Worked example: the Fermi velocity and density of states near the Fermi level of crystals of space group I4/mmm

Here we look at 9 crystals of space group I4/mmm. Their Fermi velocity and density of states near the Fermi level, as listed below, are results of calculations with r2SCAN, performed in GPAW. The crystal structures used here had previously been relaxed with PBEsol.

```
crystal  mean Fermi velocity (×10⁵ m/s)  DOS within 0.2 eV of the Fermi level (states/eV per atom)
ZrH2                               4.87                                                        0.2
Cu2Au                             10.90                                                        0.3
WGe2                               4.74                                                        0.2
ZnCu2                             10.96                                                        0.3
NbGe2                              7.58                                                        0.3
Hf2Au                              5.50                                                        0.3
SnH2                              10.76                                                        0.2
Zr2Zn                              3.45                                                        1.0
WMo2                               7.59                                                        0.5
```

Of the crystals in the table, ZnCu2 has the highest Fermi velocity, 10.96 ×10⁵ m/s, and Zr2Zn has the lowest, 3.45 ×10⁵ m/s. If we compare Fermi velocity and density of states near the Fermi level, no consistent pattern emerges in this set.